Sheets that contain iodine: band gap and mean nearest-neighbour distance

In this section we compare 14 sheets that contain iodine. With PBE in CP2K 2026.2, we calculate their band gap and mean nearest-neighbour distance, which the table lists.

```
crystal      band gap (eV)  mean nearest-neighbour distance (Å)
SrIF                  4.53                                 2.85
PbI2                  2.54                                 3.29
AlI3                  2.46                                 2.80
SnIBr                 2.23                                 3.11
In4ICl3               2.04                                 2.93
In8I5Cl3              1.84                                 3.09
TaIBrO                0.94                                 2.34
TaNbIn2P4I4           0.32                                 2.63
LaScGeI2              0.20                                 3.01
IrAsI                 0.00                                 2.59
La2CIBrN              0.00                                 2.31
Y2CIBrN               0.00                                 2.19
RhAsI                 0.00                                 2.58
Y2C2IBr               0.00                                 2.22
```

Of all the crystals here, PbI2 shows the largest mean nearest-neighbour distance, at 3.29 Å, while Y2CIBrN shows the smallest mean nearest-neighbour distance, at 2.19 Å. Most crystals follow one pattern here: the larger the mean nearest-neighbour distance, the larger the band gap.

Compared with SrIF, SnIBr goes against the trend. It has a larger mean nearest-neighbour distance, 3.11 Å instead of 2.85 Å, and still its band gap of 2.23 eV is smaller than the 4.53 eV of SrIF. Likewise, In8I5Cl3 does not follow the tendency when we compare it with AlI3. Its mean nearest-neighbour distance is larger, 3.09 Å against 2.80 Å, but its band gap is smaller, 1.84 eV against 2.46 eV.